Calculated band gap and effective hole mass of single layers

Listed here are 8 single layers together with their band gap and effective hole mass, each obtained from an LDA calculation in SIESTA.

```
crystal,band gap (eV),hole mass (mₑ)
ZrHfSe4,0.4,0.15
Zr3TeSeS4,0.4,0.20
GeSn2Se3S3,0.5,0.54
BaIn2Te4,0.5,0.31
GeSnBi4Te8,0.7,0.55
MoSe2,1.6,0.69
WS2,2.0,0.42
Sn3PbO4,2.5,3.66
```

Among the 3 crystals that contain tellurium, the band gap averages 0.5 eV, while the others average 1.4 eV. Crystals with a larger effective hole mass mostly also have a larger band gap. GeSnBi4Te8 goes against this trend. Its effective hole mass is larger than that of WS2, 0.55 mₑ against 0.42 mₑ. Yet its band gap is smaller, 0.7 eV against 2.0 eV.